The table lists the band gap, mean nearest-neighbour distance and density of 16 crystals that contain chlorine, calculated with PBEsol in GPAW. Unlike the other columns, the mean atomic mass requires no calculation beyond the formula. PBEsol usually gives band gaps below the measured values.

```
crystal             mean atomic mass (u)  band gap (eV)  mean nearest-neighbour distance (Å)  density (g/cm³)
HgCl (I4_1/amd)                    118.0            0.0                                2.658             7.86
BaHfPCl (R3m)                       95.6            0.0                                2.732             6.61
SrBiClO2 (Cmcm)                     72.8            3.3                                2.455             6.18
Cu2AuCl3 (Cmc2_1)                   71.7            0.3                                2.293             6.10
CsTlCl3 (Fm-3m)                     88.7            0.7                                2.888             4.41
Cs6BrCl5 (Cmmm)                     87.9            4.8                                3.532             4.24
Y3Si2Cl (P-3m1)                     59.7            0.0                                2.816             4.22
InCuCl4 (R-3m)                      53.4            0.5                                2.245             4.01
Cs2SnPbCl6 (P4/m)                   80.4            1.3                                2.935             3.97
TlAsCl4 (Cmmm)                      70.2            0.9                                2.570             3.94
KAl2TlCl8 (Cmmm)                    48.4            3.7                                2.505             3.15
Rb2KAsCl3F3 (Fmm2)                  44.8            3.4                                2.469             3.00
Ca2NCl (P-3m1)                      32.4            2.1                                2.553             2.87
RbHClF (Ima2)                       35.2            5.1                                1.705             2.75
K2TiCl6 (Fm-3m)                     37.6            2.0                                2.577             2.47
K4NaCl5 (I4/m)                      35.7            5.0                                2.951             2.08
```

The density hardly separates Cs6BrCl5 (4.24 g/cm³) from Y3Si2Cl (4.22 g/cm³), while the band gap does: 4.8 eV against 0.0 eV. The table shows a tendency for the band gap to decrease as the density increases. The tendency does not hold between SrBiClO2 and InCuCl4: the density is 6.18 g/cm³ for SrBiClO2 and 4.01 g/cm³ for InCuCl4, but the band gap is 3.3 eV for SrBiClO2 and 0.5 eV for InCuCl4, so SrBiClO2 has the larger band gap. Among the 4 crystals that contain potassium, the mean band gap is 3.5 eV, against 1.6 eV for all other entries.